Here are 10 crystals of space group R-3m that contain nitrogen, each with its minimum optical phonon frequency and Young's modulus as calculated by PET-MAD-S 1.6. The calculations were run in UPET.

```
crystal    min. optical phonon at Γ (cm⁻¹)  Young's modulus (GPa)
Hf2Nb3N5                             78.35                 274.55
YSc2Al2N5                           104.31                 340.92
Ca3MgC4N8                            99.39                  69.76
Y3Sc4N7                              81.58                 323.65
YAl4N5                              121.39                 374.59
Pb2NCl                               50.43                  41.13
YIn4N5                               73.92                 251.55
YGa4N5                               81.61                 283.48
Zr7C3N4                              75.92                 362.25
Pb2IN                                47.80                  52.13
```

The highest Young's modulus belongs to YAl4N5 (374.59 GPa), while Pb2NCl has the lowest (41.13 GPa). There is a general tendency in the table for a higher Young's modulus to go along with a higher minimum optical phonon frequency.

Compare Zr7C3N4 and Ca3MgC4N8: the Young's modulus is higher for Zr7C3N4 (362.25 GPa, against 69.76 GPa), while the minimum optical phonon frequency is lower (75.92 cm⁻¹, against 99.39 cm⁻¹). In the series YAl4N5 374.59 GPa, YGa4N5 283.48 GPa, YIn4N5 251.55 GPa, only one element changes, moving down a group of the periodic table, and the Young's modulus falls at every step. On average, the Young's modulus is 314.84 GPa for the 5 crystals that contain yttrium and 159.96 GPa for the remaining ones.